Here we have calculated the maximum atomic spin moments for 15 crystals that contain manganese, using LAK as the method and VASP as the program, and collected the results in a table. For these calculations we started from crystal structures that had been relaxed with r2SCAN. The mean atomic mass in the table is not a result of the calculations. It follows directly from the chemical formula.

```
crystal        structure  mean atomic mass (u)  max. spin moment of an atom (μB)
Sc2MnFeO6            R-3                  29.7                              3.82
Mn4Al5Ni          P4/mmm                  41.3                              3.03
Ba2MnCoO6          P-3m1                  48.5                              2.76
MnFe2CoNi6Pd6       I4mm                  76.0                              3.88
LiMnO2              Pmmn                  23.5                              3.62
NaVMnF6           P4_2nm                  27.0                              4.60
ScMnFeBiO6            R3                  46.1                              3.69
MnFe2Ni             P4mm                  56.3                              3.56
SrMnAuAs2          I-4m2                  97.9                              4.12
Sr2MnO4           I4/mmm                  42.0                              2.77
MgMn2O4           I4_1/a                  28.3                              3.74
Mn5SiB2           I4/mcm                  40.5                              2.78
Mn2CdO4           I4_1/a                  40.9                              3.76
Li2Mn3GaO8          R-3m                  26.9                              2.61
MnInAsSe             R3m                  80.9                              4.45
```

If we compare the maximum atomic spin moment with the mean atomic mass, no clear pattern appears in these data. Looking only at the maximum atomic spin moment, we could hardly tell Sc2MnFeO6 (3.82 μB) from MnFe2CoNi6Pd6 (3.88 μB). Their mean atomic mass, on the other hand, is clearly different, with 29.7 u and 76.0 u. Of all the crystals listed, NaVMnF6 has the largest maximum atomic spin moment (4.60 μB) and Li2Mn3GaO8 the smallest (2.61 μB).